Crystals of three elements and their band gaps

The table below lists the band gaps of 9 crystals of three elements, calculated with revPBE+D3(BJ) in Quantum ESPRESSO. Before these calculations, the structures had been relaxed with a different method, PBE. The formula alone determines the mean atomic mass, so that column is not a result of the calculations.

| crystal | structure | mean atomic mass (u) | band gap (eV) |
|---|---|---|---|
| GaBP2 | P-4m2 | 35.62 | 0.37 |
| Al3InP4 | Amm2 | 39.96 | 1.50 |
| Cu2Ag3Au3 | P-4m2 | 130.20 | 0.00 |
| Li2AgBi | Cmcm | 82.68 | 0.16 |
| MgSiO3 | R-3 | 20.08 | 5.98 |
| In2PN | P-4m2 | 68.66 | 0.00 |
| Ba2InBi | Amm2 | 149.62 | 0.00 |
| CdSiO3 | R32 | 37.70 | 1.64 |
| CuGe2N3 | Cmc2_1 | 41.80 | 0.00 |

As a rule, the larger the band gap, the lower the mean atomic mass, though not without exceptions. CuGe2N3 and Li2AgBi break the rule: Li2AgBi has a larger band gap (0.16 eV against 0.00 eV) and still a higher mean atomic mass (82.68 u against 41.80 u).